For 7 crystals that contain aluminium, the densities of states near the Fermi level given below were calculated with LDA, using Quantum ESPRESSO 7.5. The structures used here had been relaxed previously with a separate method, PBE. The mean atomic mass given in the table derives from the formula alone.

| crystal | structure | mean atomic mass (u) | DOS within 0.2 eV of the Fermi level (states/eV per atom) |
|---|---|---|---|
| Ba3Al3SiGe2 | R32 | 74.03 | 0.6 |
| LaAl2Ge2 | P-3m1 | 67.63 | 0.4 |
| ZrAlCu2 | Heusler | 61.32 | 0.3 |
| Al3CuAg | R3m | 50.47 | 0.3 |
| Al2Co2Cu | I4/mmm | 47.08 | 0.8 |
| AlFeAsN | P3m1 | 42.94 | 0.9 |
| AlGa3PN3 | P3m1 | 38.64 | 0.1 |

In this table the mean atomic mass and the density of states near the Fermi level show no clear relation. AlFeAsN has the highest density of states near the Fermi level in the table, 0.9 states/eV per atom. The lowest value, 0.1 states/eV per atom, belongs to AlGa3PN3.